This table holds calculated volume per atom and density for 14 crystals that contain antimony. The calculations were done in SevenNet 0.13.0 at the SevenNet-0 level. One column, the mean atomic mass, comes from the formula rather than from the calculations.

| crystal | structure | volume per atom (Å³) | mean atomic mass (u) | density (g/cm³) |
|---|---|---|---|---|
| NbSbO4 | Cmmm | 13.9 | 46 | 5.55 |
| CrSb2 | Pnn2 | 22.8 | 99 | 7.16 |
| Na6BiSb | P-6m2 | 30.9 | 59 | 3.15 |
| In6Sb2AsP3 | Pm | 30.1 | 92 | 5.06 |
| In5Sb2As3 | Imm2 | 32.3 | 104 | 5.37 |
| AlGa2SbAs2 | P3m1 | 25.5 | 73 | 4.75 |
| VMnSb2 | P-3m1 | 20.4 | 87 | 7.12 |
| KNaNbSbO6 | F-43m | 13.0 | 37 | 4.78 |
| SbO2 | fluorite | 12.2 | 51 | 6.99 |
| FeSbO2F2 | C2/c | 13.8 | 41 | 4.96 |
| TaSbO5 | I4mm | 18.9 | 55 | 4.82 |
| YPtSb | half-Heusler | 24.2 | 135 | 9.26 |
| Al2B3Sb5 | Imm2 | 22.1 | 70 | 5.21 |
| Ga4SbAsP2 | Amm2 | 23.3 | 67 | 4.79 |

The volume per atom ranges from 12.2 Å³ for SbO2 to 32.3 Å³ for In5Sb2As3. In most cases, the crystals with a larger volume per atom are also those with a higher mean atomic mass.

Compare Na6BiSb with CrSb2. The volume per atom of Na6BiSb is larger (30.9 Å³ against 22.8 Å³), while its mean atomic mass is lower (59 u against 99 u), contrary to the tendency. The 5 crystals that contain oxygen have a mean volume per atom of 14.4 Å³. For the others, the mean is 25.7 Å³.